# Comparing band gap, ionisation energy and electron affinity across films that contain silicon

The table below gives the band gap, ionisation energy and electron affinity for 9 films that contain silicon. All numbers come from r2SCAN calculations run in VASP. These calculations start from structures that had already been relaxed with PBEsol.

| crystal | crystal structure | film | band gap (eV) | ionisation energy (eV) | electron affinity (eV) |
|---|---|---|---|---|---|
| SrAl2Si2(10-11) | P-3m1 | 6.5 Å | 0.200 | 3.59 | 3.39 |
| TaSiC2(11-20) | R3m | 6.4 Å | 0.308 | 4.36 | 4.05 |
| Si5C(100) | I-4m2 | 3.6 Å, H-capped | 1.136 | 4.46 | 3.32 |
| SiGeSn(100) | Imm2 | 4.1 Å, H-capped | 2.088 | 5.06 | 2.97 |
| SiGeN2O(010) | Cm | 4.5 Å | 1.160 | 6.54 | 5.38 |
| Si2N2O(010) | Cmc2_1 | 8.3 Å | 3.529 | 6.81 | 3.28 |
| Al2SiGeO7(010) | Cm | 11.8 Å | 3.603 | 7.47 | 3.86 |
| SiGeO4(001) | P-42_1m | 5.6 Å | 3.497 | 8.45 | 4.96 |
| SiO2(0001) | P3_121 | 10.9 Å | 4.255 | 8.73 | 4.47 |

The table spans values of the ionisation energy from 3.59 eV to 8.73 eV. The top value is found for SiO2(0001). The bottom value is found for SrAl2Si2(10-11). Most crystals with a higher ionisation energy also show a larger band gap. This does not have to hold for every pair. Comparing SiGeN2O(010) and SiGeSn(100) shows an exception. The ionisation energy is higher for SiGeN2O(010) (6.54 eV) than for SiGeSn(100) (5.06 eV). The band gap, however, is smaller for SiGeN2O(010) (1.160 eV) than for SiGeSn(100) (2.088 eV). The 5 crystals that contain oxygen have a mean ionisation energy of 7.60 eV. The other crystals have a mean ionisation energy of 4.37 eV.